# Density, volume per atom and degree of spin polarisation near the Fermi level across crystals that contain copper

For 8 crystals that contain copper, density, volume per atom and degree of spin polarisation near the Fermi level were calculated with r2SCAN using GPAW 26.7.0. The results are tabulated below.

| crystal | structure | density (g/cm³) | volume per atom (Å³) | degree of spin polarisation (%) |
|---|---|---|---|---|
| MnCu2Sn | Cmcm | 8.290 | 15.06 | 31.32 |
| ZnCuSn2O6 | R3 | 6.781 | 11.32 | 100.00 |
| CeZnCu | Imm2 | 7.712 | 19.31 | 64.92 |
| Sr2CuWO6 | Fm-3m | 6.924 | 12.44 | 100.00 |
| MnCu2SnTe4 | I-42m | 5.752 | 29.27 | 1.34 |
| CoCu2SnSe4 | I-42m | 5.672 | 22.71 | 4.88 |
| FeCu2 | fluorite | 7.071 | 14.32 | 61.55 |
| SrMnCuAs2 | I-4m2 | 5.713 | 20.69 | 99.34 |

The degree of spin polarisation near the Fermi level and the volume per atom largely run against each other: a higher degree of spin polarisation near the Fermi level usually comes with a smaller volume per atom. An exception: the degree of spin polarisation near the Fermi level of SrMnCuAs2 is higher than that of MnCu2Sn (99.34 % against 31.32 %), whereas its volume per atom is larger (20.69 Å³ against 15.06 Å³). The mean degree of spin polarisation near the Fermi level is 34.38 % for the 4 crystals that contain tin and 81.45 % for the remainder. The degree of spin polarisation near the Fermi level of ZnCuSn2O6 (100.00 %) is close to that of SrMnCuAs2 (99.34 %), yet their volume per atom differs clearly, 11.32 Å³ against 20.69 Å³.